Computed elastic constant C13 and lattice parameter a across crystals of space group P-4m2 that contain carbon

For 9 crystals of space group P-4m2 that contain carbon, the elastic constant C13 and lattice parameter a were calculated with MACE-MPA-0 using MACE 0.3.16. The results are given below.

| crystal | C13 (GPa) | a (Å) |
|---|---|---|
| NbSi3C4 | 129.81 | 3.15 |
| TiSi3C4 | 143.08 | 3.15 |
| MoSiC2 | 111.56 | 3.10 |
| WSiC2 | 156.92 | 3.13 |
| TaSnC2 | 92.54 | 3.54 |
| ZrSnC2 | 92.23 | 3.62 |
| NbSiC2 | 117.88 | 3.22 |
| ScInCdC2 | 41.56 | 3.95 |
| Mg2Co3Ni3C2 | 94.60 | 3.79 |

Across the table, the elastic constant C13 generally falls as the lattice parameter a rises. TiSi3C4 and MoSiC2 run against this tendency: TiSi3C4 has the larger lattice parameter a (3.15 Å against 3.10 Å), yet its elastic constant C13 is higher (143.08 GPa against 111.56 GPa).